Calculated density of states near the Fermi level, maximum atomic spin moment and mean nearest-neighbour distance are given for 11 films with (10-10) faces, using PBEsol as implemented in VASP.

```
crystal         crystal structure                     film  DOS within 0.2 eV of the Fermi level (states/eV per atom)  max. spin moment of an atom (μB)  mean nearest-neighbour distance (Å)
Mg4CuO5(10-10)                  –  14 Å, Cu at the surface                                                       0.16                             0.554                               1.9254
MnCrTe2(10-10)              P-3m1                   10.6 Å                                                       0.57                             3.772                               2.7468
Ta2VN3(10-10)                   –    8 Å, V at the surface                                                       0.61                             1.320                               2.1100
CoCu(10-10)                 P-3m1                    8.6 Å                                                       0.69                             1.703                               2.4146
FeGe(10-10)                     –   7 Å, Ge at the surface                                                       0.86                             2.110                               2.3858
CrFeSb2(10-10)              P-3m1                    6.8 Å                                                       0.94                             2.853                               2.5408
FeSb(10-10)             NiAs type                   13.7 Å                                                       1.14                             1.780                               2.5109
CoPd(10-10)                  R-3m                    3.8 Å                                                       1.41                             2.061                               2.4478
CoRh(10-10)             NiAs type                    9.0 Å                                                       1.47                             1.878                               2.5057
NbFe2(10-10)             P6_3/mmc                    8.1 Å                                                       1.51                             2.012                               2.4322
Ni(10-10)                     hcp                    4.2 Å                                                       2.03                             0.698                               2.3843
```

Mean nearest-neighbour distances range from 1.9254 Å for Mg4CuO5(10-10) to 2.7468 Å for MnCrTe2(10-10). The data show a tendency for maximum atomic spin moment to be larger where mean nearest-neighbour distance is larger. For FeSb(10-10) and FeGe(10-10), the trend is reversed: 2.5109 Å against 2.3858 Å in mean nearest-neighbour distance, but 1.780 μB against 2.110 μB in maximum atomic spin moment, so the maximum atomic spin moment of FeSb(10-10) is smaller. With a mean nearest-neighbour distance of 2.3858 Å, FeGe(10-10) is close to Ni(10-10) (2.3843 Å). Their maximum atomic spin moments, however, are 2.110 μB and 0.698 μB.